We calculated the ionisation energy, band gap and electron affinity of 18 films that contain tin with PBE as implemented in the unnamed code, and the values are collected in the table.

| crystal | crystal structure | film | ionisation energy (eV) | band gap (eV) | electron affinity (eV) |
|---|---|---|---|---|---|
| SiGe4Sn(11-20) | P3m1 | 4.1 Å, H-capped | 5.0 | 1.751 | 3.224 |
| RbTlSnF6(11-20) | P3m1 | 6.2 Å | 6.8 | 4.845 | 1.966 |
| SnO2(100) | rutile | 7.2 Å | 8.0 | 1.554 | 6.405 |
| SnC(11-20) | P3m1 | 3.6 Å | 4.0 | 0.327 | 3.721 |
| GeSn(010) | P2_1/m | 6.6 Å, H-capped | 4.6 | 0.819 | 3.830 |
| BeCdSn2P4(100) | I-4 | 5.7 Å | 4.6 | 0.868 | 3.744 |
| HgSnCO(11-20) | R3m | 3.6 Å | 5.2 | 0.742 | 4.504 |
| HfSnO4(010) | Cmmm | 10.4 Å | 7.0 | 1.245 | 5.719 |
| SnSiO4(100) | P-42_1m | 9.1 Å | 7.4 | 1.908 | 5.482 |
| Ge2SnTe2S(010) | Cm | 4.2 Å | 4.9 | 1.030 | 3.830 |
| Si3Ge4SnPbC(010) | Cm | 3.9 Å | 4.9 | 0.584 | 4.272 |
| SnS2(110) | I-42d | 8.7 Å | 6.6 | 1.551 | 5.025 |
| SnF2(001) | P4_12_12 | 6.4 Å | 5.6 | 2.864 | 2.751 |
| CdSnTeSe(11-20) | R3m | 8.7 Å | 4.7 | 0.760 | 3.976 |
| Ge4Sn(100) | C2/m | 6.1 Å, H-capped | 4.8 | 1.091 | 3.694 |
| Sr2HfSnO6(100) | I4/m | 8.7 Å | 5.9 | 2.450 | 3.477 |
| MgSnO3(11-20) | R-3 | 5.3 Å | 6.8 | 2.017 | 4.811 |
| GeSnO4(001) | P2_1/c | 5.1 Å | 7.4 | 1.160 | 6.208 |

In most cases, a higher ionisation energy was accompanied by a larger band gap. For GeSnO4(001) and SnF2(001), the relation was reversed: GeSnO4(001) had the higher ionisation energy (7.4 eV, compared with 5.6 eV), yet its band gap (1.160 eV) was smaller than that of SnF2(001) (2.864 eV). A further exception was found for SnO2(100) and RbTlSnF6(11-20). Although the ionisation energy of SnO2(100) was higher (8.0 eV vs. 6.8 eV), its band gap of 1.554 eV was smaller than the 4.845 eV of RbTlSnF6(11-20). A mean band gap of 0.551 eV was found for the 3 crystals that contain carbon, against 1.728 eV for the others.